Computed density and mean nearest-neighbour distance for a set of crystals of three elements

Here the density and mean nearest-neighbour distance of 7 crystals of three elements are shown. Each value was calculated in MACE, with MACE-MPA-0+D3(BJ) as the method.

| crystal | structure | density (g/cm³) | mean nearest-neighbour distance (Å) |
|---|---|---|---|
| Al3B5N8 | Amm2 | 2.477 | 1.52 |
| SiGeO4 | P6_3 | 2.728 | 1.64 |
| Mg2P2O7 | C2/m | 3.131 | 1.63 |
| HfSiO4 | P-3m1 | 3.297 | 1.75 |
| NaCuO | I4/mmm | 3.804 | 2.00 |
| HfSiO4 | P2 | 4.912 | 1.72 |
| MgPbO3 | R3c | 7.609 | 2.07 |

The lowest density in this set, 2.477 g/cm³, belongs to Al3B5N8, and the highest density, 7.609 g/cm³, belongs to MgPbO3. When the crystals are compared in pairs, the one with the larger mean nearest-neighbour distance usually also has the higher density. Not all crystals follow the trend, as SiGeO4 and Mg2P2O7 show. The mean nearest-neighbour distance is larger for SiGeO4 (1.64 Å versus 1.63 Å), but the density of SiGeO4, 2.728 g/cm³, is lower than that of Mg2P2O7, 3.131 g/cm³.